### Films that contain titanium: electron affinity, surface energy and minimum direct gap

For 9 films that contain titanium, electron affinity, surface energy and minimum direct gap were calculated with r2SCAN, using the unnamed code. The results are collected below.

```
crystal         crystal structure    film  electron affinity (eV)  surface energy (J/m²)  minimum direct gap (eV)
Sr2TiO4(100)               I4/mmm   3.9 Å                   0.917                    0.9                    3.518
Ti2GeSnO8(010)               Immm   9.8 Å                   6.268                    1.2                    1.496
K2TiF6(10-10)               P-3m1   9.9 Å                   2.392                    0.2                    5.474
Sr2ZrTiO6(100)               I4/m  11.2 Å                   2.927                    1.2                    3.432
TiWO5(100)                 Pmn2_1   5.7 Å                   5.255                    0.7                    2.645
TiO2(001)                I4_1/amd   9.7 Å                   4.642                    1.3                    2.171
Sr2TiSnO6(100)               I4/m  11.3 Å                   3.298                    1.3                    3.254
HfTiO4(010)                  P2/c  11.2 Å                   4.417                    1.1                    3.782
TiNiGe(110)          half-Heusler   7.9 Å                   4.051                    2.4                    0.221
```

Minimum direct gap and surface energy mostly change in opposite directions, with larger minimum direct gaps going along with lower surface energies. Compare Sr2ZrTiO6(100) and TiWO5(100). With 3.432 eV, the minimum direct gap of Sr2ZrTiO6(100) is larger than the 2.645 eV of TiWO5(100), yet its surface energy, 1.2 J/m², is higher than 0.7 J/m².